### Computed net spin moment per atom, degree of spin polarisation near the Fermi level and density of states near the Fermi level, crystals of space group Fm-3m that contain oxygen

For each of 8 crystals of space group Fm-3m that contain oxygen, the file records the net spin moment per atom, degree of spin polarisation near the Fermi level and density of states near the Fermi level as calculated with r2SCAN using VASP 6.6.1. The calculations use structures previously relaxed with a different method, PBE.

```
crystal    net moment per atom (μB)  degree of spin polarisation (%)  DOS within 0.2 eV of the Fermi level (states/eV per atom)
Ba2CdOsO6                      0.20                              100                                                       0.51
La2HfCoO6                      0.30                              100                                                       0.52
ZrFePb2O6                      0.20                              100                                                       0.38
Sr2ZrFeO6                      0.20                              100                                                       0.38
Ba2CaOsO6                      0.20                              100                                                       0.45
TaRuPb2O6                      0.10                              100                                                       0.31
KHf2TiO6                       0.10                               92                                                       0.28
Sr2MnCoO6                      0.75                               47                                                       0.45
```

As a rule, though not without exception, a higher density of states near the Fermi level is accompanied by a larger net spin moment per atom in this set. One counter-example is Ba2CdOsO6, whose density of states near the Fermi level of 0.51 states/eV per atom is higher than the 0.45 states/eV per atom of Sr2MnCoO6. Even so, its net spin moment per atom is smaller, at 0.20 μB compared with 0.75 μB. Across the set, density of states near the Fermi level ranges from 0.28 states/eV per atom for KHf2TiO6 to 0.52 states/eV per atom for La2HfCoO6.